## Surface energy and band gap of films that contain arsenic

The table lists the surface energy and band gap of 7 films that contain arsenic. All values were calculated with r2SCAN+D3(BJ) in the unnamed code.

<table>
<tr><th>crystal</th><th>crystal structure</th><th>film</th><th>surface energy (J/m²)</th><th>band gap (eV)</th></tr>
<tr><td>BaCu2As2(100)</td><td>I4/mmm</td><td>6.3 Å</td><td>1.1</td><td>0.0</td></tr>
<tr><td>Nb2As3P(010)</td><td>Cm</td><td>5.0 Å</td><td>2.0</td><td>0.0</td></tr>
<tr><td>Zn2GeSnAs4(100)</td><td>I-4</td><td>5.7 Å</td><td>1.0</td><td>0.2</td></tr>
<tr><td>AlGaInAs3(010)</td><td>Imm2</td><td>6.2 Å</td><td>0.9</td><td>0.5</td></tr>
<tr><td>GaInAsP(11-20)</td><td>R3m</td><td>6.2 Å</td><td>0.9</td><td>0.7</td></tr>
<tr><td>In6SbAs2P3(10-10)</td><td>P31m</td><td>19.5 Å</td><td>0.6</td><td>0.9</td></tr>
<tr><td>Al2GaAsP2(010)</td><td>Imm2</td><td>3.9 Å</td><td>0.9</td><td>2.3</td></tr>
</table>

The surface energy ranges from 0.6 J/m² for In6SbAs2P3(10-10) to 2.0 J/m² for Nb2As3P(010). Crystals with a higher surface energy mostly have a smaller band gap. Al2GaAsP2(010) is an exception. Its surface energy is higher than that of In6SbAs2P3(10-10) (0.9 J/m² against 0.6 J/m²). But its band gap is larger: 2.3 eV against 0.9 eV. Split the table into the 3 crystals that contain indium and the rest. The mean surface energy is 0.8 J/m² for the first group and 1.2 J/m² for the second.